Below are 9 films that contain hydrogen with their band gap, ionisation energy and surface energy. The values were calculated with PBEsol, using VASP 6.6.1.

```
crystal        crystal structure    film  band gap (eV)  ionisation energy (eV)  surface energy (J/m²)
BaPbH6(11-20)               R-3m   7.2 Å          0.451                    4.69                  0.238
Li4HN(001)                I4_1/a   9.8 Å          1.004                    2.44                  0.881
La4H3N3(100)                P2/m  12.0 Å          1.377                    3.96                  0.714
Sr2PH(11-20)                P3m1   4.4 Å          1.450                    3.24                  0.550
SrCaOsH6(110)              F-43m  10.4 Å          2.058                    4.02                  0.764
AgHF2(11-20)                R-3m   3.7 Å          2.492                    6.43                  0.170
K2PtH4(100)               I4/mmm  11.4 Å          2.525                    4.93                  0.246
KHS(110)                  Pmc2_1   4.1 Å          3.001                    4.29                  0.065
Li2HCl(11-20)               R-3m   5.0 Å          3.271                    5.02                  0.420
```

As a tendency, a higher surface energy goes with a lower ionisation energy. An exception is Li2HCl(11-20): its surface energy is higher than that of KHS(110) (0.420 J/m² against 0.065 J/m²), yet its ionisation energy is higher (5.02 eV against 4.29 eV). The surface energy is highest for Li4HN(001) (0.881 J/m²) and lowest for KHS(110) (0.065 J/m²).